### Elastic constant C33, bulk modulus and mean nearest-neighbour distance in crystals of space group P6_3/mmc

I ran r2SCAN calculations in GPAW for 9 crystals of space group P6_3/mmc, and the table collects the resulting elastic constant C33, bulk modulus and mean nearest-neighbour distance.

| crystal | C33 (GPa) | bulk modulus (GPa) | mean nearest-neighbour distance (Å) |
|---|---|---|---|
| MoB2 | 876 | 289.4 | 1.9465 |
| Si | 225 | 96.3 | 2.3548 |
| Al | 136 | 91.8 | 2.8217 |
| NaAuTe | 29 | 35.7 | 2.9401 |
| NaLiS | 35 | 34.5 | 2.5795 |
| KLiS | 41 | 29.6 | 2.7161 |
| RbLiS | 46 | 27.6 | 2.7824 |
| CsLiS | 53 | 25.5 | 2.8534 |
| Na3Sb | 51 | 21.2 | 3.1179 |

The highest bulk modulus in the table belongs to MoB2, at 289.4 GPa, and the lowest to Na3Sb, at 21.2 GPa. I see a general tendency for the bulk modulus to be lower when the mean nearest-neighbour distance is larger. It is a tendency, not a law.

NaAuTe and RbLiS break the pattern. With 2.9401 Å, NaAuTe has the larger mean nearest-neighbour distance (against 2.7824 Å for RbLiS), while its bulk modulus of 35.7 GPa is higher than the 27.6 GPa of RbLiS. Splitting the table in two, I get a mean bulk modulus of 29.3 GPa for the 4 crystals that contain sulfur and of 106.9 GPa for the rest. The bulk modulus decreases step by step as one element moves down its group: NaLiS 34.5 GPa, KLiS 29.6 GPa, RbLiS 27.6 GPa, CsLiS 25.5 GPa.